## The volume per atom and density of crystals that contain germanium

This table holds calculated values, not measured ones: the volume per atom and density of 11 crystals that contain germanium, obtained with rigid-ion Morse in LAMMPS. The column for mean atomic mass needs no calculation. It follows from the formula of each crystal.

```
crystal           volume per atom (Å³)  density (g/cm³)  mean atomic mass (u)
ZrGe3O8 (P-4m2)                  11.31              5.3                    36
Co2GeO4 (spinel)                 10.38              5.8                    36
ZnGe2O5 (P-1)                    10.57              5.7                    36
Zr2SiGeO8 (I-4)                  10.25              5.6                    34
ZrSiGe2O8 (Cmmm)                  9.97              5.4                    33
ZrSiGeO6 (P2)                    18.96              2.8                    32
Si2GeSnO8 (P321)                 19.13              2.7                    31
TiGeO4 (I4_1md)                   9.93              5.1                    31
SiGeO4 (P-3m1)                   18.90              2.4                    27
SiGeO4 (C2)                      16.31              2.8                    27
Li2ZnSiGeO6 (P2)                 13.70              3.0                    25
```

A larger volume per atom usually goes with a lower density here. Compare ZnGe2O5 with TiGeO4. Although ZnGe2O5 has the larger volume per atom, 10.57 Å³ against 9.93 Å³, its density of 5.7 g/cm³ is higher than that of TiGeO4, 5.1 g/cm³. The mean atomic mass explains why ZnGe2O5 is denser than TiGeO4 despite its larger volume per atom. It is 36 u for ZnGe2O5 but only 31 u for TiGeO4. If I take the 7 crystals that contain silicon, their volumes per atom average 15.32 Å³. For the rest of the table the average is 10.55 Å³. The volume per atom ranges from 9.93 Å³ for TiGeO4 to 19.13 Å³ for Si2GeSnO8.